# Crystals that contain tantalum: density of states near the Fermi level and Fermi velocity

The table lists the density of states near the Fermi level and Fermi velocity of 15 crystals that contain tantalum, calculated with PBE in CP2K 2026.2. The crystal structures were relaxed with PBEsol before these calculations. The mean atomic mass was obtained from the formula and is not an output of the runs.

```
crystal	structure	mean atomic mass (u)	DOS within 0.2 eV of the Fermi level (states/eV per atom)	mean Fermi velocity (×10⁵ m/s)
TaVC	P3m1	81.3	0.375	2.61
TiTaSi2	Immm	71.2	0.478	5.55
TaVC2	P4/mmm	64.0	0.488	5.33
TaNiSi	half-Heusler	89.2	0.703	3.95
TaVC2	P-6m2	64.0	0.955	2.76
TaNb	P4/nmm	136.9	1.319	5.23
TaMoC2	P-6m2	75.2	0.501	3.72
TaRe	P4/nmm	183.6	0.648	3.87
BaTaSe2	P-6m2	119.1	0.482	4.89
HfTaSiC	R3m	99.9	0.541	4.56
TiTaC2	P4/mmm	63.2	0.291	6.90
TaIrRuGe	P4mm	136.7	0.517	5.70
TaAg2W	Imm2	145.1	0.937	2.73
TaGaN2	P3m1	69.7	0.438	3.85
Ta2B	CdI2 type	124.2	0.704	3.99
```

Of all entries, TiTaC2 has the highest Fermi velocity (6.90 ×10⁵ m/s) and TaVC the lowest Fermi velocity (2.61 ×10⁵ m/s). Sorting the rows by Fermi velocity leaves the density of states near the Fermi level without any recognisable pattern. Similar Fermi velocities do not guarantee similar densities of states near the Fermi level: TaVC2 (P4/mmm) has 5.33 ×10⁵ m/s and 0.488 states/eV per atom, TaNb has 5.23 ×10⁵ m/s and 1.319 states/eV per atom.